Listed here are 10 point defects in crystals that contain selenium with their distance to the site's neighbours and change in volume per atom, all calculated at the PBE+D3(BJ) level using the unnamed plane-wave code.

\begin{tabular}{lrrrr}
\hline
crystal & crystal structure & defect & mean distance to neighbours (Å) & change in volume (\%) \\
\hline
Bi3SbTe5Se & P1 & Pb-doped, cell of 30 atoms & 3.153 & -0.777 \\
Ta3NbSeS7 & P3m1 & I-doped, cell of 48 atoms & 2.821 & 1.687 \\
GaInTeSe & Cm & Br-doped, cell of 32 atoms & 2.793 & -0.174 \\
SnSeS & P3m1 & Bi-doped, −1.2\% biaxial strain in the (0001) plane, cell of 27 atoms & 3.023 & 0.582 \\
ScSbTeSe2 & R3m & Br-doped, cell of 35 atoms & 2.761 & -0.490 \\
Zr3TiSe7S & P3m1 & Sb-doped, cell of 36 atoms & 2.927 & -0.358 \\
BiSbSe3 & R3m & 25\% Cd, −0.5\% biaxial strain in the (0001) plane & 2.874 & -1.716 \\
Bi3Sb3Te5Se4 & P1 & P-doped, cell of 30 atoms & 2.724 & -1.991 \\
NbWSe2S2 & Cm & Sb-doped, cell of 36 atoms & 2.838 & 1.010 \\
NbW2Se2S4 & Cm & Br-doped, cell of 27 atoms & 2.574 & 1.818 \\
\hline
\end{tabular}

Br-doped NbW2Se2S4 has the largest change in volume per atom in the table (1.818 %), and P-doped Bi3Sb3Te5Se4 the smallest change in volume per atom (−1.991 %). We see no obvious link between change in volume per atom and distance to the site's neighbours in this set.